### Computed distance to the site's neighbours and change in volume per atom, point defects in crystals that contain selenium

The table below lists the distance to the site's neighbours and change in volume per atom of 9 point defects in crystals that contain selenium, which we calculate with PET-OMAD-S in UPET.

| crystal | crystal structure | defect | mean distance to neighbours (Å) | change in volume (%) |
|---|---|---|---|---|
| KCu4Se3 | P4/mmm | Ba-doped, cell of 32 atoms | 3.3531 | −0.590 |
| TaInSe2 | P-6m2 | 25% Ga | 3.2462 | −1.283 |
| Pb5Se3S2 | C2/m | 16.7% Cl | 3.1240 | 0.337 |
| Pb2SeS | R-3m | 25% P | 2.9088 | −1.111 |
| Cd3Se2S | P-3m1 | P-doped, cell of 24 atoms | 2.6831 | −0.021 |
| Cd4Te2SeS | Pmm2 | 12.5% Ag | 2.6600 | −1.490 |
| Zn3HgSe2S2 | Cm | 16.7% Al | 2.3504 | 1.540 |
| Ni3Se4 | C2/m | 12.5% S | 2.3344 | −1.970 |
| PbSe2 | I4/mcm | S-doped, cell of 24 atoms | 2.2490 | −0.811 |

The distance to the site's neighbours ranges from 2.2490 Å for S-doped PbSe2 to 3.3531 Å for Ba-doped KCu4Se3. We find no clear link between change in volume per atom and distance to the site's neighbours in these data.